For 16 crystals of space group Cm that contain phosphorus, the bulk modulus, volume per atom and band gap given here were computed at the PBE level using the unnamed code.

```
crystal        bulk modulus (GPa)  volume per atom (Å³)  band gap (eV)
Al6Sb3As2P                   57.8                26.222            0.4
Al2Ga3BP6                    87.8                19.089            1.2
In6As5P                      50.2                29.056            0.0
Ga4In2As3P3                  62.8                23.977            0.4
Al4As2PN                     84.9                18.916            0.0
AlGa2B3P6                   102.7                16.131            0.5
TaNb2P3                     193.9                15.966            0.0
Ga2In3As2P3                  59.5                25.213            0.2
TaNb3As2P2                  176.9                16.821            0.0
Al5InAs5P                    66.1                23.909            1.5
GaInP2                       67.0                23.519            0.8
Al2GaAs2P                    70.2                22.627            1.5
Al3In3Bi3As2P                43.9                30.751            0.0
In2AsP                       53.6                27.979            0.0
In6SbAs3P2                   48.9                29.552            0.0
Ga2AsP                       68.5                22.222            0.8
```

There is a general tendency for the bulk modulus to decrease as the volume per atom increases, with some departures from it. One departure concerns Al2Ga3BP6 and Al4As2PN. The volume per atom is 19.089 Å³ for Al2Ga3BP6 and 18.916 Å³ for Al4As2PN, while the bulk modulus is 87.8 GPa and 84.9 GPa respectively, so the bulk modulus of Al2Ga3BP6 is higher despite the larger volume per atom.

For AlGa2B3P6 the volume per atom is 16.131 Å³ and the bulk modulus 102.7 GPa. For TaNb2P3 the values are 15.966 Å³ and 193.9 GPa, so only the bulk modulus differs appreciably. Among the crystals listed, TaNb2P3 has the highest bulk modulus, at 193.9 GPa, while Al3In3Bi3As2P has the lowest, at 43.9 GPa. For the 8 entries that contain indium, the bulk modulus averages 56.5 GPa. The corresponding mean for the other entries is 105.3 GPa.

Volumes calculated with PBE are usually slightly larger than measured, which makes the densities slightly too low.